# Table of bulk modulus, Poisson's ratio and transverse speed of sound for crystals of space group P-43m

For 14 crystals of space group P-43m, the table gives the bulk modulus, Poisson's ratio and transverse speed of sound as calculated with PET-OMAD-S in UPET.

| crystal | bulk modulus (GPa) | Poisson's ratio | transverse speed of sound (km/s) |
|---|---|---|---|
| CuAg3I4 | 36.5 | 0.407 | 1.1 |
| In7Au4Sb | 70.2 | 0.413 | 1.1 |
| K7NaSe4 | 17.9 | 0.313 | 1.8 |
| NaLi4Ag3S4 | 51.4 | 0.351 | 2.1 |
| Zn4SeO3 | 113.4 | 0.388 | 2.2 |
| Si3Sn5 | 51.3 | 0.298 | 2.2 |
| In4As3N | 66.9 | 0.309 | 2.2 |
| Si4GeSn3 | 61.5 | 0.278 | 2.7 |
| SiGe7 | 67.1 | 0.247 | 2.9 |
| HfTi3Ni4Sn4 | 130.3 | 0.272 | 2.9 |
| Ga4AsP3 | 73.5 | 0.261 | 3.1 |
| In3BN4 | 170.4 | 0.285 | 3.5 |
| Be4SeS3 | 87.5 | 0.223 | 4.5 |
| SnC7 | 274.5 | 0.218 | 6.0 |

The bulk modulus ranges from 17.9 GPa for K7NaSe4 to 274.5 GPa for SnC7. The transverse speed of sound and the bulk modulus tend to rise together. Compare Si3Sn5 with In7Au4Sb: the transverse speed of sound is 2.2 km/s and 1.1 km/s, so Si3Sn5 has the higher transverse speed of sound. The bulk modulus of Si3Sn5 (51.3 GPa) is nevertheless lower than that of In7Au4Sb (70.2 GPa).